The maximum zone-centre phonon frequency without LO shift, volume per atom, Poisson's ratio and minimum optical phonon frequency in this table come from PET-OMat-S calculations in UPET and cover 7 crystals of space group Pmc2_1 that contain nitrogen.

| crystal | max. phonon at Γ, no LO shift (cm⁻¹) | volume per atom (Å³) | Poisson's ratio | min. optical phonon at Γ (cm⁻¹) |
|---|---|---|---|---|
| GaInAsN | 532.4 | 19.28 | 0.325 | 61.69 |
| AlGaSbN | 647.1 | 18.64 | 0.344 | 40.12 |
| AlGaPN | 543.2 | 15.40 | 0.249 | 106.82 |
| Al2PN | 642.3 | 15.00 | 0.274 | 129.34 |
| SiGeSn2N4 | 887.9 | 13.66 | 0.225 | 57.87 |
| Ta2NbN3 | 666.0 | 11.65 | 0.258 | 107.50 |
| B2PN | 924.0 | 8.69 | 0.138 | 247.77 |

Crystals with a higher Poisson's ratio mostly have a larger volume per atom as well, though not in every case. One exception is AlGaSbN: its Poisson's ratio is higher than that of GaInAsN (0.344 against 0.325), yet its volume per atom is smaller (18.64 Å³ against 19.28 Å³). For the crystals that contain gallium, 3 in all, the Poisson's ratio averages 0.306. For the remaining ones it averages 0.224.